What follows is a table of 7 tantalum vacancies with their outward shift of the neighbours and defect formation energy. None of the values is measured. All were calculated at the PET-OMat-S level using UPET 0.3.1.

| crystal | crystal structure | defect | mean outward shift of neighbours (Å) | defect formation energy (eV) |
|---|---|---|---|---|
| TaNb3P4 | Pm | Ta vacancy, cell of 31 atoms | -0.18 | 2.21 |
| TaVC2 | P4/mmm | Ta vacancy, cell of 31 atoms | -0.02 | 4.56 |
| TaNbC2 | P2/m | Ta vacancy (site 1 of 2), cell of 23 atoms | 0.04 | 4.19 |
| TaNb2P3 | Cm | Ta vacancy (site 1 of 2), cell of 35 atoms | -0.04 | 3.61 |
| Ti3TaSi4 | Pmmm | Ta vacancy, cell of 31 atoms | -0.05 | 1.50 |
| TaNb3 | Fm-3m | Ta vacancy, cell of 31 atoms | -0.10 | 2.40 |
| ZrTa2C3 | Pmmn | Ta vacancy (site 1 of 2), cell of 23 atoms | 0.08 | 5.32 |

The defect formation energy spans from 1.50 eV for the Ta vacancy in Ti3TaSi4 up to 5.32 eV for the Ta vacancy in ZrTa2C3. As a rule, though not a strict one, the crystals with a higher defect formation energy are also those with a larger outward shift of the neighbours. The Ta vacancy in TaNb3P4 does not fit this tendency: its defect formation energy is higher than that of the Ta vacancy in Ti3TaSi4 (2.21 eV against 1.50 eV), yet its outward shift of the neighbours is smaller (-0.18 Å against -0.05 Å). Among the crystals, 3 contain carbon. Their mean defect formation energy is 4.69 eV, whereas that of the others is 2.43 eV. The defects carry no charge, and the energies assume that atoms are exchanged with the pure elements.